None of the values below were measured. The density of states near the Fermi level and work function of these 12 films with (0001) faces were calculated with MS2 in GPAW. These values rest on structures that had already been relaxed with a different method, PBEsol.

```
crystal        crystal structure                     film  DOS within 0.2 eV of the Fermi level (states/eV per atom)  work function (eV)
Pd2Rh3(0001)                   –  11 Å, Pd at the surface                                                        1.9               5.173
Rh(0001)                       –  11 Å, Rh at the surface                                                        1.6               5.253
RhIr(0001)                     –   9 Å, Ir at the surface                                                        1.5               5.650
Ti(0001)                     hcp                   13.7 Å                                                        1.3               4.595
Ru(0001)                     hcp                   12.7 Å                                                        1.0               5.065
TaGe2(0001)               P6_222                   11.2 Å                                                        0.7               4.385
TaSi2(0001)               P6_422                   10.9 Å                                                        0.7               4.220
SnPb(0001)                     –  12 Å, Sn at the surface                                                        0.5               4.224
Pb(0001)                       –  12 Å, Pb at the surface                                                        0.5               3.862
CdPb(0001)                     –  12 Å, Cd at the surface                                                        0.5               3.871
GePb(0001)                     –  12 Å, Ge at the surface                                                        0.5               4.777
ZrCu2P2(0001)              P-3m1                   18.3 Å                                                        0.2               4.556
```

- By and large, the larger the work function, the higher the density of states near the Fermi level.
- Not every pair fits. With a work function of 4.777 eV, GePb(0001) is ahead of TaGe2(0001) at 4.385 eV, but its density of states near the Fermi level of 0.5 states/eV per atom is lower than the 0.7 states/eV per atom of TaGe2(0001).
- The comparison of ZrCu2P2(0001) with TaSi2(0001) runs against the trend as well. Although ZrCu2P2(0001) has the larger work function (4.556 eV versus 4.220 eV), the density of states near the Fermi level of ZrCu2P2(0001), at 0.2 states/eV per atom, is lower than the 0.7 states/eV per atom found for TaSi2(0001).